**Table of distance to the site's neighbours and change in volume per atom for point defects in crystals that contain tantalum**

Calculations with PBEsol in SIESTA give the distance to the site's neighbours and change in volume per atom of the 6 point defects in crystals that contain tantalum listed below.

```
crystal,crystal structure,defect,mean distance to neighbours (Å),change in volume (%)
TaP,I4_1md,10% Nb,2.519,0.056
TaCu3S4,P-43m,8.33% Zn,2.405,0.212
LaTaO4,Cmc2_1,"Sn-doped, cell of 24 atoms",2.077,0.276
ScTaO4,I-4m2,25% F,2.160,4.307
TaNb5N6,Pmm2,10% Hf,2.248,0.702
TaNbO5,P2/m,10% N,1.920,23.152
```

The largest change in volume per atom belongs to TaNbO5 with 10% N (23.152 %), the smallest change in volume per atom to TaP with 10% Nb (0.056 %). As a rule, though not without exceptions, a larger distance to the site's neighbours goes with a smaller change in volume per atom in this table. ScTaO4 with 25% F and Sn-doped LaTaO4 go against the tendency. With 2.160 Å against 2.077 Å, the distance to the site's neighbours of ScTaO4 with 25% F is larger, while its change in volume per atom, 4.307 %, is larger than that of Sn-doped LaTaO4, 0.276 %. Among the 3 crystals that contain oxygen, the mean change in volume per atom is 9.245 %. The other crystals give a mean of 0.323 %.